Calculations with PBEsol in the unnamed plane-wave code were made for 10 crystals of three elements, and the elastic constant C33, Drude plasma energy and volume per atom obtained from them are listed below.

| crystal | structure | C33 (GPa) | Drude plasma energy (eV) | volume per atom (Å³) |
|---|---|---|---|---|
| TiWC | P3m1 | 485.01 | 1.7 | 12.298 |
| Zr2TiN3 | P-3m1 | 454.59 | 7.3 | 10.971 |
| AlNiPt | I4mm | 241.71 | 5.7 | 12.796 |
| NbGaN2 | P3m1 | 378.52 | 3.7 | 12.359 |
| TiTaN2 | P-3m1 | 709.10 | 5.0 | 10.129 |
| HfVGe2 | P4/mmm | 285.49 | 3.3 | 17.524 |
| InCu2N | R-3m | 133.26 | 6.6 | 13.245 |
| BaGa3Pt | I4mm | 116.66 | 5.0 | 21.264 |
| In2Ni3Sb | P6/mmm | 209.16 | 5.1 | 16.757 |
| TaRuGe | P4/nmm | 418.68 | 4.3 | 15.617 |

Crystals with a higher elastic constant C33 tended to have a smaller volume per atom. One exception was HfVGe2: its elastic constant C33 was higher than that of InCu2N (285.49 GPa against 133.26 GPa), yet its volume per atom, 17.524 Å³, was larger than the 13.245 Å³ of InCu2N. A further exception was TaRuGe. Its elastic constant C33 (418.68 GPa) was higher than that of AlNiPt (241.71 GPa), yet its volume per atom (15.617 Å³) was larger than the 12.796 Å³ found for AlNiPt.